Films that contain oxygen: mean nearest-neighbour distance, density of states near the Fermi level and surface energy

The table below lists the mean nearest-neighbour distance, density of states near the Fermi level and surface energy of 6 films that contain oxygen, which we calculate with r2SCAN+D3(BJ) in the unnamed code.

| crystal | crystal structure | film | mean nearest-neighbour distance (Å) | DOS within 0.2 eV of the Fermi level (states/eV per atom) | surface energy (J/m²) |
|---|---|---|---|---|---|
| Ti6NO2(11-20) | P-31m | 5.1 Å | 1.999 | 1.23 | 3.2 |
| Sc6In2O(111) | Fm-3m | 15.4 Å | 2.421 | 1.20 | 1.5 |
| IrO2(110) | I4_1/amd | 4.1 Å | 1.916 | 0.77 | 2.3 |
| Zr3O2(10-11) | R-3c | 11.5 Å | 2.194 | 0.49 | 2.1 |
| Ti2AlO5(001) | Cmcm | 19.3 Å | 1.860 | 0.48 | 1.9 |
| Sr2Cu3O5(100) | Cmmm | 3.9 Å | 1.984 | 0.45 | 1.3 |

Most crystals that have a higher surface energy also show a higher density of states near the Fermi level. The tendency does not hold for Zr3O2(10-11) and Sc6In2O(111). With 2.1 J/m² against 1.5 J/m², Zr3O2(10-11) has the higher surface energy, yet its density of states near the Fermi level (0.49 states/eV per atom) is lower than that of Sc6In2O(111) (1.20 states/eV per atom). Ti6NO2(11-20) shows the highest density of states near the Fermi level in the table, at 1.23 states/eV per atom, while Sr2Cu3O5(100) has the lowest, at 0.45 states/eV per atom.